The volume per atom, entropy at 298 K, linear thermal expansion coefficient at 300 K and Poisson's ratio of crystals that contain aluminium

Calculations with PBEsol in VASP 6.6.1 yield the volume per atom, entropy at 298 K, linear thermal expansion coefficient at 300 K and Poisson's ratio for 7 crystals that contain aluminium. These values make up the table.

| crystal | structure | volume per atom (Å³) | entropy at 298 K (J/(K·mol of atoms)) | linear thermal expansion at 300 K (×10⁻⁶/K) | Poisson's ratio |
|---|---|---|---|---|---|
| ScAlN2 | P-4m2 | 12.3 | 14 | 3 | 0.35 |
| Ti3Al | Cu3Au type | 16.0 | 27 | 9 | 0.25 |
| TiAl | P-3m1 | 16.4 | 28 | 10 | 0.26 |
| AlCu2Ru | F-43m | 12.5 | 30 | 11 | 0.36 |
| Al2CuRh | Heusler | 13.1 | 30 | 13 | 0.35 |
| Al3Cu | Cmmm | 14.7 | 30 | 20 | 0.31 |
| TiAlCu2 | Heusler | 13.2 | 30 | 11 | 0.31 |

Of all crystals in the table, TiAl has the largest volume per atom, at 16.4 Å³. The smallest volume per atom belongs to ScAlN2, at 12.3 Å³. Where the Poisson's ratio is higher, the volume per atom is usually smaller. The tendency does not hold for TiAl and Ti3Al. Although the Poisson's ratio is higher for TiAl, at 0.26 compared with 0.25, its volume per atom of 16.4 Å³ is larger than the 16.0 Å³ of Ti3Al.